Surface energy, mean nearest-neighbour distance and density of states near the Fermi level for films with (001) faces that contain silicon

This table holds calculated surface energy, mean nearest-neighbour distance and density of states near the Fermi level for 15 films with (001) faces that contain silicon. The method is PBEsol, and the program is the unnamed code.

```
crystal           crystal structure    film  surface energy (J/m²)  mean nearest-neighbour distance (Å)  DOS within 0.2 eV of the Fermi level (states/eV per atom)
TiSi2(001)                     Fddd  12.7 Å                  2.143                                2.506                                                       0.56
CoNiSi4(001)                   C2/m   6.4 Å                  2.022                                2.281                                                       0.42
LaRhSi(001)                   P2_13   9.5 Å                  1.470                                2.485                                                       0.76
LaMnSi2(001)                   Cmcm   6.0 Å                  1.556                                2.523                                                       0.59
FeMoSi2(001)                   P2_1  14.0 Å                  2.690                                2.343                                                       0.87
NbMnSi2(001)                   P2_1   9.5 Å                  2.285                                2.375                                                       0.67
HfTa2Si6(001)                  C222  13.3 Å                  2.615                                2.575                                                       0.50
Ta2NbSi2Ge4(001)               C222   6.7 Å                  2.080                                2.630                                                       1.00
PdSi(001)                      Pnma  18.3 Å                  1.800                                2.421                                                       0.34
NiPdSiGe(001)                P2_1/m   6.0 Å                  1.485                                2.336                                                       0.53
LiAlSi(001)                  P4/nmm  13.2 Å                  0.416                                2.620                                                       0.17
CoRuSi2(001)                   P2_1   9.1 Å                  2.103                                2.323                                                       0.47
MnSi(001)                     P2_13   6.7 Å                  2.487                                2.324                                                       0.60
CrCoSi2(001)                   P2_1   4.5 Å                  2.502                                2.311                                                       0.74
WSi2(001)                    I4/mmm  15.6 Å                  2.825                                2.565                                                       0.36
```

- Surface energy ranges from 0.416 J/m² for LiAlSi(001) to 2.825 J/m² for WSi2(001).
- The density of states near the Fermi level does not follow the surface energy in any clear way.
- With almost equal surface energies, 2.080 J/m² and 2.103 J/m², Ta2NbSi2Ge4(001) and CoRuSi2(001) still differ clearly in density of states near the Fermi level: 1.00 states/eV per atom against 0.47 states/eV per atom.